Calculated densities of states near the Fermi level for crystals that contain germanium

This table gathers calculated densities of states near the Fermi level for 15 crystals that contain germanium. The calculations were done in Quantum ESPRESSO with LDA. All structures used here had first been relaxed with r2SCAN. Note for the mean atomic mass: it comes from the formula alone, not from the calculations.

```
crystal	DOS within 0.2 eV of the Fermi level (states/eV per atom)	mean atomic mass (u)
ZnAu2GeSe2S2 (Fmm2)	0.084	94.3
Si4GeC3 (Amm2)	0.103	27.6
ScAlGeO (R-3m)	0.126	40.1
GeSnPb3C3 (Pmm2)	0.172	106.1
Ti3GeSnC3 (P4/mmm)	0.288	46.4
Ni3PtSi3Ge (Pm)	0.300	66.0
GeSb2Te4 (R-3m)	0.317	118.1
HfTi3Si2Ge2 (Pm)	0.319	65.4
HfGe (Cmcm)	0.348	125.6
CoNiPt2Ge4 (Pm)	0.387	99.8
TaNb3Si3Ge (Pm)	0.406	77.1
GeSb2S4 (R-3m)	0.412	63.5
WGeO4 (P4/mmm)	0.532	53.4
Ti3TaSi2Ge2 (Pmmm)	0.625	65.7
Ti3CoPd2Ge3 (Amm2)	0.836	70.4
```

- The density of states near the Fermi level spans from 0.084 states/eV per atom for ZnAu2GeSe2S2 to 0.836 states/eV per atom for Ti3CoPd2Ge3.
- For these crystals, the density of states near the Fermi level and the mean atomic mass seem to vary independently of each other.
- Taking only the 4 crystals that contain titanium, we get a mean density of states near the Fermi level of 0.517 states/eV per atom. The other crystals give 0.290 states/eV per atom.
- The density of states near the Fermi level is almost identical for GeSb2Te4 and HfTi3Si2Ge2, 0.317 states/eV per atom against 0.319 states/eV per atom, yet their mean atomic masses differ clearly, 118.1 u against 65.4 u.